A table of volume per atom and density for crystals that contain sulfur

The volume per atom and density shown for these 12 crystals that contain sulfur are calculated values, obtained with PBEsol in GPAW. One column stands apart: the mean atomic mass follows from the composition, not from the calculations.

| crystal | structure | volume per atom (Å³) | density (g/cm³) | mean atomic mass (u) |
|---|---|---|---|---|
| GaCdBiS4 | I-4 | 25.30 | 4.9 | 74.2 |
| ZnSnSeS | P3m1 | 24.94 | 4.9 | 73.8 |
| Zn6TeSe4S | P3m1 | 22.70 | 5.3 | 72.3 |
| Mg2Sn2SeS3 | Cm | 21.47 | 4.5 | 57.6 |
| MgZn7Se2S6 | P3m1 | 20.38 | 4.2 | 52.0 |
| Ge2SeS | C2/m | 20.20 | 5.3 | 64.1 |
| AlGaS3 | C2/m | 19.14 | 3.3 | 38.6 |
| Mg3SeS2 | I4/mmm | 18.34 | 3.3 | 36.0 |
| ZnBeGaCuS4 | I-4 | 17.54 | 4.0 | 42.0 |
| ZnCo2S4 | spinel | 15.29 | 4.8 | 44.5 |
| CuBSeS | I2_12_12_1 | 15.15 | 5.1 | 46.3 |
| VSO | Pmn2_1 | 13.21 | 4.1 | 33.0 |

In most rows, mean atomic mass and density move together: a higher mean atomic mass usually comes with a higher density. The rule does not hold for every pair. GaCdBiS4 has a higher mean atomic mass than Ge2SeS (74.2 u against 64.1 u), yet a lower density (4.9 g/cm³ against 5.3 g/cm³).

Density is mean atomic mass over volume per atom. For GaCdBiS4 the volume term wins: its atoms take up 25.30 Å³ each against 20.20 Å³ for Ge2SeS, which more than offsets their greater mass and makes it the less dense of the two. Averaged over the 3 crystals that contain magnesium, the density comes to 4.0 g/cm³. For the others it is 4.6 g/cm³. A calculation can describe a crystal without showing that it can be made. Some of the crystals here exist only on paper.